**The volume per atom, lattice parameter c and Poisson's ratio of crystals of the NiAs type**

Here we collect calculated values of the volume per atom, lattice parameter c and Poisson's ratio for 11 crystals of the NiAs type. Every value comes from PET-MAD-S 1.6 calculations run in UPET 0.3.1.

| crystal | volume per atom (Å³) | c (Å) | Poisson's ratio |
|---|---|---|---|
| AlN | 8.377 | 4.86 | 0.20 |
| TaC | 11.736 | 5.51 | 0.20 |
| SiC | 8.326 | 4.76 | 0.20 |
| NbP | 15.939 | 6.69 | 0.23 |
| NaBr | 27.058 | 7.47 | 0.30 |
| ZnCu | 12.509 | 8.28 | 0.31 |
| AlP | 16.031 | 5.73 | 0.31 |
| InN | 12.939 | 5.65 | 0.37 |
| InAs | 23.309 | 6.81 | 0.40 |
| GaAs | 19.186 | 6.38 | 0.42 |
| GeSn | 24.544 | 6.89 | 0.43 |

Of the crystals listed, NaBr has the largest volume per atom (27.058 Å³) and SiC the smallest (8.326 Å³). There is a tendency, rather than a strict rule, for a larger volume per atom to accompany a larger lattice parameter c. One case running against this is GaAs, whose volume per atom (19.186 Å³) exceeds that of ZnCu (12.509 Å³) while its lattice parameter c (6.38 Å) is smaller than that of ZnCu (8.28 Å).